For 9 crystals of three elements, the longitudinal speed of sound and band gap given here were computed with LDA, using CP2K.

```
crystal,structure,longitudinal speed of sound (km/s),band gap (eV)
CsHgSb,P6_3/mmc,2.6,0.000
Si4GeSn3,P2,5.3,0.000
ZrTiAl6,P4/nmm,7.7,0.000
Si6SnC,Pm,7.6,0.000
Sc3AlN4,Pm-3m,10.3,0.191
TiSiO4,Cmmm,10.5,0.961
Ga4AsP3,P-43m,5.9,1.150
AsNO,I2_12_12_1,4.4,2.681
BSbO4,I-4,4.0,2.750
```

No crystal here exceeds TiSiO4 in longitudinal speed of sound, and none falls below CsHgSb, whose value of 2.6 km/s compares with 10.5 km/s for TiSiO4. No consistent pattern links the longitudinal speed of sound to the band gap among these crystals.